Work function and density of states near the Fermi level of films that contain barium

This table contains 9 films that contain barium with their work function and density of states near the Fermi level, calculated with PBEsol in VASP.

```
crystal            crystal structure                     film  work function (eV)  DOS within 0.2 eV of the Fermi level (states/eV per atom)
BaCaMg4(10-10)                     –  11 Å, Ba at the surface                2.52                                                       0.90
Ba3Ca2Si5(001)                     –  10 Å, Ca at the surface                3.48                                                       0.75
BaNi2As2(101)                 I4/mmm                   11.5 Å                4.21                                                       0.70
BaMnAu2(110)                  P4/mmm                    9.7 Å                2.63                                                       0.67
Ba3Pt2Si3Ge(001)                   –  10 Å, Ge at the surface                3.17                                                       0.50
BaCuAgGe2(100)                     –   9 Å, Cu at the surface                3.55                                                       0.46
BaPb3(0001)                     R-3m                   14.2 Å                3.21                                                       0.46
Ba2TiMnSe6(10-10)                  –  12 Å, Se at the surface                4.08                                                       0.31
BaMgSi(100)                   P4/nmm                    9.2 Å                2.55                                                       0.27
```

The largest work function in the table is that of BaNi2As2(101) (4.21 eV), the smallest that of BaCaMg4(10-10) (2.52 eV). The values of density of states near the Fermi level give no clear indication of work function here.